The table lists lattice parameter a and formation energy for 13 crystals of space group P-4m2 that contain carbon, calculated with PBE in CP2K 2026.2. The column for mean atomic mass is taken from the formula, not from the calculations.

| crystal | mean atomic mass (u) | a (Å) | formation energy (eV/atom) |
|---|---|---|---|
| HfSiC2 | 58 | 3.3008 | -0.048 |
| WSiC2 | 59 | 3.1507 | 0.419 |
| MoSiC2 | 37 | 3.1394 | 0.393 |
| ScZnTlC2 | 68 | 3.9511 | 0.705 |
| LuZnTlC2 | 94 | 4.0888 | 0.790 |
| NbSiC2 | 36 | 3.2116 | 0.221 |
| Si3C | 24 | 3.4411 | 0.220 |
| GePb2C | 125 | 4.1068 | 1.028 |
| GeSiC2 | 31 | 3.1797 | 0.110 |
| YZnTlC2 | 77 | 4.1728 | 0.868 |
| Ge3C | 57 | 3.6604 | 0.549 |
| Pb3C | 158 | 3.7045 | 0.866 |
| ZrSiC2 | 36 | 3.3183 | 0.041 |

The largest lattice parameter a in the table belongs to YZnTlC2, at 4.1728 Å. At the other end is MoSiC2, with 3.1394 Å. In most pairs, the crystal with the larger lattice parameter a also has the higher formation energy.

An exception appears with HfSiC2 (lattice parameter a 3.3008 Å, formation energy -0.048 eV/atom) and MoSiC2 (lattice parameter a 3.1394 Å, formation energy 0.393 eV/atom): the crystal with the larger lattice parameter a, HfSiC2, has the lower formation energy. Of the crystals in the table, 7 contain silicon. Their mean lattice parameter a is 3.2488 Å, and that of the others is 3.9474 Å.